A computational survey of distance to the site's neighbours and substitution energy in indium-doped crystals that contain lead

Using SevenNet 0.13.0 at the SevenNet-l3i5 level, we have calculated the distance to the site's neighbours and substitution energy of 8 indium-doped crystals that contain lead. The results are collected in the table below.

```
crystal    crystal structure                      defect  mean distance to neighbours (Å)  substitution energy (eV)
PbO2                    Pa-3  In-doped, cell of 24 atoms                             2.23                     -0.57
SiPb                wurtzite  In-doped, cell of 36 atoms                             2.69                     -0.43
Ti2CdPb                 Pmmm  In-doped, cell of 32 atoms                             3.03                     -0.34
Li2CdPb              Heusler  In-doped, cell of 32 atoms                             2.99                     -0.02
SnPb2Se3               P-3m1  In-doped, cell of 24 atoms                             3.05                      0.06
PbS                rock salt  In-doped, cell of 32 atoms                             2.85                      0.37
HfPbO3                  Pbam  In-doped, cell of 40 atoms                             2.46                      0.69
ScTaPb2O6               Amm2  In-doped, cell of 30 atoms                             2.29                      0.76
```

The largest distance to the site's neighbours in the table belongs to In-doped SnPb2Se3 (3.05 Å), and the smallest to In-doped PbO2 (2.23 Å). Comparison of the distance to the site's neighbours with the substitution energy reveals no consistent trend across these crystals. Among the 3 crystals that contain oxygen, the mean distance to the site's neighbours is 2.33 Å. The remaining crystals have a mean of 2.92 Å. Only neutral defects are considered, and their energies correspond to atoms being exchanged with the pure elements.